The following 12 crystals that contain oxygen were calculated with PBE in Quantum ESPRESSO. The table gives their band gaps. Before the present calculations, each structure was relaxed with PBEsol. Unlike the other columns, the mean atomic mass follows from the formula alone.

```json
[
  {"crystal": "BaTi2PbO6", "structure": "Pm", "mean atomic mass (u)": 53.6, "band gap (eV)": 1.952},
  {"crystal": "Ge2PNO", "structure": "Cc", "mean atomic mass (u)": 41.2, "band gap (eV)": 2.273},
  {"crystal": "HfIr2WO8", "structure": "Pmmm", "mean atomic mass (u)": 72.9, "band gap (eV)": 0.000},
  {"crystal": "Sr2MnGaO5F", "structure": "Pmmm", "mean atomic mass (u)": 39.9, "band gap (eV)": 0.000},
  {"crystal": "WO3", "structure": "ReO3 type", "mean atomic mass (u)": 58.0, "band gap (eV)": 0.660},
  {"crystal": "HfW2GeO8", "structure": "P4/mmm", "mean atomic mass (u)": 62.2, "band gap (eV)": 0.000},
  {"crystal": "HfO2", "structure": "Pca2_1", "mean atomic mass (u)": 70.2, "band gap (eV)": 4.556},
  {"crystal": "HfTiPb2O6", "structure": "Imm2", "mean atomic mass (u)": 73.7, "band gap (eV)": 2.423},
  {"crystal": "Sr2ZrTiO6", "structure": "Fm-3m", "mean atomic mass (u)": 41.0, "band gap (eV)": 2.511},
  {"crystal": "Ta2O5", "structure": "Pbam", "mean atomic mass (u)": 63.1, "band gap (eV)": 3.060},
  {"crystal": "ZrGe3O8", "structure": "Cmmm", "mean atomic mass (u)": 36.4, "band gap (eV)": 1.898},
  {"crystal": "HfSiSn2O8", "structure": "Cmm2", "mean atomic mass (u)": 47.7, "band gap (eV)": 2.087}
]
```

The mean atomic mass is almost equal for HfW2GeO8 and Ta2O5, at 62.2 u and 63.1 u. Their band gap differs clearly, with 0.000 eV against 3.060 eV. Knowing the mean atomic mass of a crystal here says little about its band gap. Of the crystals listed, 3 contain tungsten. Their mean band gap is 0.220 eV, while the others average 2.307 eV.

Compared with measurement, band gaps from PBE are usually too small.